# Crystals that contain selenium and their calculated mean nearest-neighbour distance, formation energy and band gap

For 9 crystals that contain selenium we calculated the mean nearest-neighbour distance, formation energy and band gap with r2SCAN+D3(BJ) in the unnamed code, and the table collects the results.

```
crystal   structure  mean nearest-neighbour distance (Å)  formation energy (eV/atom)  band gap (eV)
PtTeSe         P3m1                               2.6040                     −0.4149            0.0
SnSeS          C2/m                               2.6202                     −0.5133            1.1
Zr2Te3Se      P-3m1                               2.8173                     −1.1808            0.0
H8SeC13        P2/c                               1.1903                      0.0100            2.5
ZnSnSe2         R3m                               2.5445                     −0.4959            0.8
LiH3Se3C     Pna2_1                               1.5966                     −0.0737            2.2
Nb3ReSe8         Cm                               2.5563                     −0.8837            0.0
InSe          P-6m2                               2.6435                     −0.6660            0.8
Se2C           Pbcn                               1.6908                      0.6695            2.3
```

If you sort by formation energy, the band gap tends to climb along with it. It is a tendency, not a strict rule. Not every pair fits. For PtTeSe the formation energy is −0.4149 eV/atom and for InSe it is −0.6660 eV/atom, so PtTeSe is ahead there. Its band gap, however, is smaller: 0.0 eV for PtTeSe, 0.8 eV for InSe. If we split the table, the 3 crystals that contain carbon average 2.3 eV in band gap, and the others average 0.5 eV.